# Calculated longitudinal speed of sound, elastic constant C44, Debye temperature and volume per atom for crystals that contain oxygen

Below are 9 crystals that contain oxygen with their longitudinal speed of sound, elastic constant C44, Debye temperature and volume per atom, each calculated with PET-MAD-S 1.6+D3(BJ) using UPET 0.3.1.

| crystal | structure | longitudinal speed of sound (km/s) | C44 (GPa) | elastic Debye temperature (K) | volume per atom (Å³) |
|---|---|---|---|---|---|
| SrTiO3 | cubic perovskite | 8.1 | 115.5 | 693 | 11.799 |
| GeSnO4 | P-42_1m | 7.5 | 115.8 | 627 | 10.585 |
| AlInO3 | R32 | 7.6 | 92.7 | 620 | 10.449 |
| AgSbO3 | Fd-3m | 5.9 | 77.5 | 447 | 13.549 |
| CaAlAsO | P6_3mc | 6.2 | 48.5 | 458 | 18.170 |
| Ba2TiSnO6 | P4/mmm | 6.9 | 113.9 | 568 | 13.327 |
| ScInO3 | R32 | 7.1 | 80.3 | 535 | 12.129 |
| TiO2 | Pa-3 | 9.5 | 101.2 | 789 | 9.469 |
| HfO2 | Pa-3 | 6.3 | 101.4 | 484 | 11.365 |

The elastic constant C44 tends to be higher where the Debye temperature is higher. One exception: AlInO3 has a higher Debye temperature than HfO2 (620 K against 484 K), while its elastic constant C44 is lower (92.7 GPa against 101.4 GPa). The 3 crystals that contain titanium have a mean elastic constant C44 of 110.2 GPa, the others one of 86.0 GPa.